For this comparison I took 13 crystals of space group R3c and calculated their band gaps with HSE06, using VASP 6.6.1. I used crystal structures that had already been relaxed with PBE. The mean atomic mass is not a result of the calculations. I read it off the formula.

| crystal | mean atomic mass (u) | band gap (eV) |
|---|---|---|
| ScAlO3 | 23.99 | 6.6 |
| MgZrO3 | 32.71 | 6.4 |
| YScO3 | 36.37 | 6.3 |
| ZrZnO3 | 40.92 | 5.3 |
| ScGaO3 | 32.54 | 5.3 |
| HfZnO3 | 58.37 | 5.2 |
| ScInO3 | 41.55 | 4.2 |
| ScCrO3 | 28.99 | 4.2 |
| TaAgO3 | 67.36 | 3.3 |
| GaInO3 | 46.51 | 3.1 |
| LaGaSe3 | 89.11 | 2.7 |
| Ag3SbS3 | 77.36 | 1.7 |
| KHgBr3 | 95.88 | 1.1 |

Crystals with a higher mean atomic mass mostly turn out to have a smaller band gap. YScO3 and ScCrO3 break the pattern. With 36.37 u, YScO3 has the higher mean atomic mass (against 28.99 u for ScCrO3), while its band gap of 6.3 eV is larger than the 4.2 eV of ScCrO3. The 10 crystals that contain oxygen average 5.0 eV in band gap. The remaining ones average 1.8 eV.